# Calculated minimum direct gap and Young's modulus of crystals that contain molybdenum

The table covers 6 crystals that contain molybdenum. Their minimum direct gap and Young's modulus were obtained from calculations with PBE+D3(BJ) in the unnamed code.

```
crystal  structure  minimum direct gap (eV)  Young's modulus (GPa)
WMoS4        P-6m2                    1.545                 113.04
WMoO4           Cm                    1.386                 148.86
WMoSe4       P-6m2                    1.333                 102.95
WMoO4        P-6m2                    1.280                 147.27
Mo2TeS3     Pmn2_1                    1.109                 101.92
WMoTe4       P-6m2                    0.979                  95.40
```

Where the minimum direct gap is larger, the Young's modulus is usually higher too. Compare WMoS4 and WMoO4 (Cm): minimum direct gap 1.545 eV and 1.386 eV, Young's modulus 113.04 GPa and 148.86 GPa. Despite the larger minimum direct gap, WMoS4 has the lower Young's modulus. In the table, WMoTe4 has the smallest minimum direct gap, 0.979 eV, and WMoS4 the largest, 1.545 eV.